For 6 crystals that contain iodine we calculated the minimum direct gaps with revPBE, using FLEUR, and the results are collected in the following table. All structures used here had first been relaxed with r2SCAN. We list the mean atomic mass for reference. It is worked out from the formula, not from the calculations.

```
crystal            minimum direct gap (eV)  mean atomic mass (u)
LaI3 (P6_3/m)                          2.2                129.90
Ag2IBr (P4/mmm)                        2.4                105.64
CuI (zinc blende)                      1.3                 95.22
K2IBr (P4/mmm)                         4.4                 71.25
Na2IBr (P4/mmm)                        4.1                 63.20
Li2IBr (P4/mmm)                        4.6                 55.17
```

Li2IBr has the largest minimum direct gap here, 4.6 eV, while CuI has the smallest minimum direct gap, 1.3 eV. The minimum direct gap and the mean atomic mass mostly move in opposite directions here. Not every pair fits. LaI3 has a minimum direct gap of 2.2 eV and CuI one of 1.3 eV, so the minimum direct gap of LaI3 is larger, but the mean atomic mass of LaI3 is higher: 129.90 u, compared with 95.22 u for CuI. Along Li2IBr 4.6 eV, Na2IBr 4.1 eV, K2IBr 4.4 eV, where a single element moves down its group, the minimum direct gap follows no steady direction.